Table contents: density of states near the Fermi level and volume per atom of 7 crystals that contain germanium, from PBE calculations performed with GPAW. The mean atomic mass column is obtained from composition alone, not from the calculations.

```
crystal,structure,mean atomic mass (u),DOS within 0.2 eV of the Fermi level (states/eV per atom),volume per atom (Å³)
Mg2CuGe,F-43m,46,0.44,17.65
Al3Ge,P6_3/mmc,38,0.46,17.29
Sc4AlGeC2,P-6m2,38,0.42,17.20
PtIrGe2,Pmc2_1,133,0.17,16.33
WSiGe,Cmmm,95,0.19,14.56
MoSiGe,Cmmm,66,0.15,14.48
NiPdSiGe,Pm,66,0.29,14.38
```

In most cases the density of states near the Fermi level is higher where the volume per atom is larger. PtIrGe2 deviates from this trend: its volume per atom (16.33 Å³) exceeds that of NiPdSiGe (14.38 Å³), yet its density of states near the Fermi level (0.17 states/eV per atom) is lower than that of NiPdSiGe (0.29 states/eV per atom). Mg2CuGe has the largest volume per atom in the table (17.65 Å³), and NiPdSiGe has the smallest volume per atom (14.38 Å³).